Each row is one of 10 crystals of space group Cmmm. The columns give volume per atom and density of states near the Fermi level. Every value was calculated with PBEsol, using GPAW.

| crystal | volume per atom (Å³) | DOS within 0.2 eV of the Fermi level (states/eV per atom) |
|---|---|---|
| LuMg2B6 | 10.0 | 0.18 |
| TaRuO4 | 11.1 | 0.65 |
| SrCo2O3 | 12.7 | 0.88 |
| Al4NiCu | 15.4 | 0.35 |
| TiAl2 | 15.6 | 0.43 |
| Al7Ga | 16.4 | 0.42 |
| InCu2Sn | 17.3 | 0.34 |
| Hf3TiGe4 | 18.8 | 0.28 |
| CuSn2 | 21.5 | 0.44 |
| TaBiSe4 | 27.5 | 0.23 |

The volume per atom spans from 10.0 Å³ for LuMg2B6 to 27.5 Å³ for TaBiSe4. No clear trend links the volume per atom to the density of states near the Fermi level here.